The following table gathers 14 crystals that contain strontium, together with their Poisson's ratio, mean nearest-neighbour distance and bulk modulus as calculated at the PET-OMat-S level in UPET 0.3.1.

| crystal | structure | Poisson's ratio | mean nearest-neighbour distance (Å) | bulk modulus (GPa) |
|---|---|---|---|---|
| SrTaSeO2 | P4/mmm | 0.3340 | 2.3353 | 114.6 |
| SrPt2O6 | P-31m | 0.3310 | 2.0563 | 89.5 |
| SrLi2Ga | R-3m | 0.3148 | 2.8455 | 20.2 |
| SrMoGeO6 | P312 | 0.3134 | 1.9963 | 97.6 |
| SrYFe2O5 | P4/mmm | 0.2966 | 2.1265 | 119.1 |
| RbKBaSr5 | Amm2 | 0.2875 | 4.3132 | 7.7 |
| Sr2CaMgCu4As4 | C2/m | 0.2580 | 2.6427 | 62.2 |
| Sr2MnCrO6 | P4/mmm | 0.2537 | 2.0890 | 141.1 |
| Sr4Ca2Li3Pt3 | P1 | 0.2508 | 2.8407 | 20.1 |
| K5Sr2Bi3 | I4/mmm | 0.2505 | 3.6410 | 14.0 |
| Sr3AlN3 | P6_3/m | 0.2502 | 2.1534 | 56.7 |
| Sr2TaFeO6 | P4/mmm | 0.2487 | 2.1258 | 151.8 |
| BaSrHf2O6 | P4/mmm | 0.2451 | 2.2557 | 159.8 |
| Sr4Ca4GeSn3 | Pm | 0.2389 | 3.2456 | 28.3 |

If you plot the bulk modulus against the mean nearest-neighbour distance, most points follow a falling trend, so a larger mean nearest-neighbour distance usually means a lower bulk modulus. You can see an exception in BaSrHf2O6 and SrPt2O6: BaSrHf2O6 has the larger mean nearest-neighbour distance of the two, 2.2557 Å compared with 2.0563 Å, and still its bulk modulus (159.8 GPa) is higher than that of SrPt2O6 (89.5 GPa). You will find one more exception when you look at Sr2TaFeO6 and SrMoGeO6: the mean nearest-neighbour distance of Sr2TaFeO6 is larger, 2.1258 Å against 1.9963 Å, while its bulk modulus is still higher, 151.8 GPa compared with 97.6 GPa. As for the mean nearest-neighbour distance, the two ends of the range are marked by RbKBaSr5 with 4.3132 Å and by SrMoGeO6 with 1.9963 Å.